For 17 crystals that contain tellurium, the minimum direct gaps given here were obtained from G0W0@PBE calculations carried out with VASP 6.6.1. The crystal structures used here had been relaxed beforehand with r2SCAN. The mean atomic mass is fixed by the formula of each crystal and is therefore not a calculated quantity.

```
crystal         structure  mean atomic mass (u)  minimum direct gap (eV)
Zn3CdTe2Se2            Pm                    90                     1.30
Li2ZrTeO6              R3                    33                     5.65
La2BeSb2Te          P-6m2                   110                     1.64
PbTe             P6_3/mmc                   167                     1.36
LaCuTeO            P4/nmm                    87                     2.42
Ga2HgTe4              I-4                   121                     1.39
CdTe             wurtzite                   120                     1.33
TiRuTe       half-Heusler                    92                     1.18
Ba2TeS               R-3m                   109                     3.09
Mg2TeS             P4/mmm                    52                     2.25
CaAlInTe2S2            C2                    72                     3.42
Ba2MgTeO6           Fm-3m                    52                     4.23
ZnTe          zinc blende                    96                     2.14
Sn4Te2SeS              Pm                   105                     1.18
Sr2MgTeO6           Fm-3m                    42                     5.02
Li2HfTeO6              R3                    42                     6.03
Ge6Te5Se               Cm                    96                     0.85
```

The minimum direct gap is largest for Li2HfTeO6, at 6.03 eV, and smallest for Ge6Te5Se, at 0.85 eV. There is a general tendency for the mean atomic mass to be lower in crystals whose minimum direct gap is larger. The tendency does not hold for every pair. Ga2HgTe4 has the larger minimum direct gap (1.39 eV against 0.85 eV for Ge6Te5Se), yet its mean atomic mass of 121 u is higher than that of Ge6Te5Se, at 96 u. La2BeSb2Te and TiRuTe likewise depart from the tendency, since La2BeSb2Te has the larger minimum direct gap (1.64 eV versus 1.18 eV) while its mean atomic mass of 110 u is higher than the 92 u found for TiRuTe.